For 9 crystals that contain gallium, the minimum direct gaps were calculated with HSE06 using VASP 6.6.1, and the results are collected below. Lattice parameters and atomic positions were fixed at the values from a PBE relaxation. The mean atomic mass is not a calculated result but follows from the chemical formula.

| crystal | structure | mean atomic mass (u) | minimum direct gap (eV) |
|---|---|---|---|
| GaAl3N4 | P3m1 | 25.8 | 4.512 |
| ScGa2BN4 | Pm | 31.4 | 3.409 |
| Al2GaInO6 | P-6m2 | 33.5 | 3.432 |
| Al3Ga3WO12 | R3 | 35.0 | 4.359 |
| LaGa2BO6 | R32 | 38.5 | 3.063 |
| Ga3AsP2 | P3m1 | 57.7 | 1.880 |
| Ga2AsP | Cm | 61.3 | 1.658 |
| Ga6SbAs4P | R3 | 72.6 | 0.983 |
| Ga2InSb2As | I-4m2 | 95.5 | 0.215 |

Crystals with a higher mean atomic mass tend to have a smaller minimum direct gap. Compared with ScGa2BN4, Al3Ga3WO12 has a higher mean atomic mass (35.0 u versus 31.4 u) and yet a larger minimum direct gap (4.359 eV versus 3.409 eV).